Crystals that contain oxygen compared by longitudinal speed of sound and birefringence

Using VASP, the longitudinal speed of sound and birefringence of 10 crystals that contain oxygen were calculated with PBEsol. The results are set out in the table below.

```
crystal             longitudinal speed of sound (km/s)  birefringence, extraordinary less ordinary index
Ta2ZnO6 (P4_2/mnm)                               6.108                                             0.078
Sr2ZrTiO6 (P4/m)                                 7.552                                             0.019
SiGeO4 (I-4)                                     4.392                                             0.012
Sr2TiSnO6 (Fm-3m)                                7.252                                             0.000
Be4SO3 (P-43m)                                  10.645                                             0.000
MgZnIn4O8 (F-43m)                                5.988                                             0.000
BaSrTaAlO6 (F-43m)                               6.729                                             0.000
PbAs2O6 (P-31m)                                  5.566                                            -0.002
ScZnAlO4 (R3m)                                   7.069                                            -0.007
Y2ScAlO6 (R-3)                                   7.161                                            -0.130
```

Looking down the column for longitudinal speed of sound, we find the highest value for Be4SO3 (10.645 km/s) and the lowest for SiGeO4 (4.392 km/s). There is no obvious connection here between birefringence and longitudinal speed of sound.